Below are 11 crystals of four elements with their volume per atom, density and formation energy. All values were calculated in UPET 0.3.1 at the PET-OMat-S level.

```
crystal,structure,volume per atom (Å³),density (g/cm³),formation energy (eV/atom)
Zr2Hf2TiN5,R-3m,11.482,9.51,-1.798
ZrHf2CN2,P-3m1,12.126,11.14,-1.583
Y3Sc3GaN7,R3m,12.626,5.35,-1.555
W3MoSi7Ge,Amm2,13.864,9.15,-0.308
Ti2TaPd3Ge3,Amm2,15.939,9.42,-0.567
Ta2PtWGe4,Pm,16.503,12.97,0.050
Al4In4P3N5,Pm,16.655,4.55,-0.390
Ni4Bi3AsP4,P1,17.584,8.35,-0.111
CaZrGa2Si2,Imm2,19.159,4.72,-0.361
CaMgAsCl,Pmm2,24.896,2.91,-1.305
SrLiSbS3,P2_1/c,25.035,3.45,-1.185
```

SrLiSbS3 has the largest volume per atom, at 25.035 Å³. Zr2Hf2TiN5 has the smallest, at 11.482 Å³. The density broadly runs against the volume per atom: a larger volume per atom usually comes with a lower density. Ta2PtWGe4 goes against this: its volume per atom is larger than that of Y3Sc3GaN7 (16.503 Å³ against 12.626 Å³), yet its density of 12.97 g/cm³ is higher than the 5.35 g/cm³ of Y3Sc3GaN7. The larger volume per atom of Ta2PtWGe4 would lower its density, but its average atomic mass of 128.92 u, against 40.67 u for Y3Sc3GaN7, more than makes up for it. Hence Ta2PtWGe4 is the denser. Taking only the 4 crystals that contain nitrogen gives a mean volume per atom of 13.222 Å³. All other entries give 18.997 Å³.